### Computed formation energy and maximum zone-centre phonon frequency without LO shift of crystals of three elements

The formation energy and maximum zone-centre phonon frequency without LO shift given here for 14 crystals of three elements came from MACE-MPA-0 calculations run in MACE.

```
crystal            formation energy (eV/atom)  max. phonon at Γ, no LO shift (cm⁻¹)
ScBi3O6 (P-3m1)                        -1.765                                   561
LiClO3 (P2_1/m)                        -0.813                                   950
Ni2GeP (P-6m2)                         -0.337                                   316
Rb4ZrSe4 (P-43m)                       -1.244                                   253
ZnGeO2 (Cmc2_1)                        -1.252                                   521
NbCo2Cu (P3m1)                          0.215                                   235
YBiO4 (I4_1/amd)                       -2.004                                   600
Ni8Pd3Pt (C2/m)                         0.020                                   251
Fe2Co3Ni3 (P4mm)                       -0.034                                   247
Fe2CoRh (Cmmm)                         -0.042                                   272
HfNbO4 (I4_1/a)                        -3.054                                   628
Li2AuP (P6_3/mmc)                      -0.572                                   387
Pt2IN (P-4m2)                           0.496                                   367
Ni2HgGe (Heusler)                       0.115                                   148
```

Of all entries, Pt2IN had the highest formation energy, at 0.496 eV/atom, and HfNbO4 the lowest, at -3.054 eV/atom. Where the formation energy was higher, the maximum zone-centre phonon frequency without LO shift was mostly lower. An example that did not follow was Pt2IN against Fe2Co3Ni3. The formation energy was 0.496 eV/atom for Pt2IN and -0.034 eV/atom for Fe2Co3Ni3, yet the maximum zone-centre phonon frequency without LO shift of Pt2IN (367 cm⁻¹) was higher than that of Fe2Co3Ni3 (247 cm⁻¹). The mean formation energy was -1.778 eV/atom for the 5 crystals that contain oxygen and -0.154 eV/atom for the rest.